Using PySCF and PBE, the ionisation energy, minimum direct gap and electron affinity were calculated for 9 films that contain cadmium. The results are tabulated below. Before these calculations, all structures were relaxed with PBEsol.

```
crystal         crystal structure                     film  ionisation energy (eV)  minimum direct gap (eV)  electron affinity (eV)
CdHgS2(11-20)                 R3m                    4.1 Å                   5.740                     1.69                   4.048
CdHgSeS(11-20)                  –   8 Å, Se at the surface                   5.626                     1.45                   4.173
Cd2TeS(11-20)                P3m1                    4.3 Å                   5.771                     2.44                   3.328
CdHg2Te3(010)                   –  14 Å, Te at the surface                   4.981                     0.81                   4.168
CdTe(110)             zinc blende                   13.9 Å                   5.196                     1.33                   3.862
CdSe(110)             zinc blende                    6.4 Å                   5.537                     1.62                   3.921
Cd2PCl(11-20)                P3m1                    4.3 Å                   5.690                     2.44                   3.621
CdHg2Te2S(010)                  –   14 Å, S at the surface                   5.178                     0.28                   4.896
CdS(11-20)               wurtzite                   10.3 Å                   5.980                     1.83                   4.149
```

Among the crystals listed, CdS(11-20) has the highest ionisation energy, at 5.980 eV, while CdHg2Te3(010) has the lowest, at 4.981 eV. In general, the minimum direct gap rises with the ionisation energy, though not in every case. A case that does not fit is the comparison of CdS(11-20) (ionisation energy 5.980 eV, minimum direct gap 1.83 eV) with Cd2PCl(11-20) (ionisation energy 5.690 eV, minimum direct gap 2.44 eV), where the higher ionisation energy is accompanied by a smaller minimum direct gap. Averaged over the 4 crystals that contain tellurium, the ionisation energy is 5.281 eV. The remaining crystals average 5.715 eV.